This table gives calculated values, not measured ones: the mean nearest-neighbour distance and formation energy of 14 crystals of three elements, obtained with r2SCAN in the unnamed code.

| crystal | structure | mean nearest-neighbour distance (Å) | formation energy (eV/atom) |
|---|---|---|---|
| Ni3Ag3Sn2 | P-4m2 | 2.6766 | 0.06 |
| GaAg6Sb | Pmm2 | 2.8822 | 0.04 |
| CuPtMo2 | P4mm | 2.6338 | 0.02 |
| In2PN | P-4m2 | 2.3023 | −0.07 |
| PdRuGe | half-Heusler | 2.4898 | −0.16 |
| TiNi4Ge3 | Im-3m | 2.5328 | −0.20 |
| TiVSi4 | C2/m | 2.4610 | −0.40 |
| W3Mo5N8 | Pm | 2.1528 | −0.41 |
| CoNi2Si6 | Immm | 2.3011 | −0.42 |
| TaMo2N3 | P-3m1 | 2.1837 | −0.67 |
| TiAlPt2 | P4mm | 2.5828 | −0.93 |
| AlB3N4 | P6_3mc | 1.6174 | −1.16 |
| ZrTiN2 | R-3m | 2.1974 | −1.89 |
| Ca2GeO4 | P2_1/c | 1.9111 | −2.76 |

Of all entries, GaAg6Sb reaches the largest mean nearest-neighbour distance (2.8822 Å), while AlB3N4 shows the smallest (1.6174 Å). In general, the formation energy rises with the mean nearest-neighbour distance, although not in every case.

Counter to this tendency, the formation energy of TiAlPt2 (−0.93 eV/atom) is lower than that of In2PN (−0.07 eV/atom), even though the mean nearest-neighbour distance of TiAlPt2 is larger (2.5828 Å vs 2.3023 Å). A close match in mean nearest-neighbour distance (2.1837 Å for TaMo2N3, 2.1974 Å for ZrTiN2) comes with a clear difference in formation energy (−0.67 eV/atom for TaMo2N3, −1.89 eV/atom for ZrTiN2).